Below are the volume per atom, band gap and density of states near the Fermi level of 8 crystals that contain selenium. None of these numbers comes from experiment. They were all calculated in VASP at the PBE level.

```
crystal     structure  volume per atom (Å³)  band gap (eV)  DOS within 0.2 eV of the Fermi level (states/eV per atom)
KLaRu2Se6      P4/mmm                24.247           0.00                                                      0.998
Nb2SeS          P-6m2                16.740           0.00                                                      0.751
Ni2TeSe         P-6m2                17.068           0.00                                                      0.657
Sr2CuWSe6       Fm-3m                25.299           0.00                                                      0.634
Hg2TeSe          R-3m                26.730           0.00                                                      0.604
K2FeCoSe4          C2                27.447           0.00                                                      0.487
Zn4CdTe4Se       P4mm                31.466           0.00                                                      0.353
TaBiSe4          Cmmm                28.820           0.00                                                      0.219
```

A rough rule holds in this set. A higher density of states near the Fermi level tends to come with a smaller volume per atom. Treat it as a tendency only. Here is a case that breaks the rule. KLaRu2Se6 has a density of states near the Fermi level of 0.998 states/eV per atom, Nb2SeS one of 0.751 states/eV per atom. So the density of states near the Fermi level is higher for KLaRu2Se6. Its volume per atom is 24.247 Å³, though, and that is larger than 16.740 Å³ for Nb2SeS.